We calculated the change in volume per atom and distance to the site's neighbours for 9 point defects in crystals that contain tungsten using PBE+D3(BJ) in VASP, and the results are gathered in the table.

```
crystal,crystal structure,defect,change in volume (%),mean distance to neighbours (Å)
TaW2MoSe8,Pmm2,"Bi-doped, cell of 24 atoms",1.518,2.899
WMoSeS3,P3m1,25% Nb,0.766,2.501
NbWSeS3,P3m1,16.7% As,0.208,2.583
WMoTeSe3,P3m1,"Br-doped, cell of 24 atoms",-0.262,2.633
WMo3Te8,Pm,6.25% Sb,-0.646,2.797
WMoSe2S2,P3m1,"Re-doped, cell of 24 atoms",-1.004,2.462
WMoTe2Se2,Pm,25% Sb,-1.122,2.775
NbW2MoSe8,Imm2,6.25% P,-1.268,2.420
W2Mo2Te5Se3,Cm,20% Sb,-1.864,2.779
```

Of all entries, Bi-doped TaW2MoSe8 has the largest distance to the site's neighbours (2.899 Å) and NbW2MoSe8 with 6.25% P has the smallest distance to the site's neighbours (2.420 Å). Knowing the change in volume per atom of a crystal here tells you little about its distance to the site's neighbours, because the two do not track each other in any clear way. The 3 crystals that contain sulfur have a mean distance to the site's neighbours of 2.515 Å. The others average 2.717 Å.